## Computed minimum direct gap, electron affinity and ionisation energy for films that contain indium

Each row of the table is one of 7 films that contain indium, and the columns give the minimum direct gap, electron affinity and ionisation energy. These values were obtained by calculation with PBEsol+D3(BJ) in SIESTA 5.4.2. The structures used here were relaxed beforehand with r2SCAN, another method.

```
crystal,crystal structure,film,minimum direct gap (eV),electron affinity (eV),ionisation energy (eV)
GaInS3(11-20),R3c,12.7 Å,1.415,5.0,6.417
In5Sb2P3(100),Imm2,6.5 Å,0.734,4.4,4.918
Al2GaInSb2P2(010),Cm,6.2 Å,0.784,4.3,4.943
Ga2InSb3(100),I-4m2,8.9 Å,0.570,3.9,4.436
Al2InSb3(100),Imm2,8.9 Å,1.005,3.8,4.698
InCdSbS(11-20),R3m,8.8 Å,1.302,3.8,5.061
AlIn2P2N(11-20),P3m1,3.8 Å,1.987,3.6,5.477
```

- Sort the rows by minimum direct gap and the ionisation energy mostly climbs along with it, so a larger minimum direct gap usually means a higher ionisation energy.
- The trend breaks for Al2InSb3(100) and In5Sb2P3(100): Al2InSb3(100) has a larger minimum direct gap (1.005 eV, against 0.734 eV for In5Sb2P3(100)), but the ionisation energy of Al2InSb3(100) is lower, at 4.698 eV against 4.918 eV.
- The largest minimum direct gap belongs to AlIn2P2N(11-20) (1.987 eV), the smallest to Ga2InSb3(100) (0.570 eV).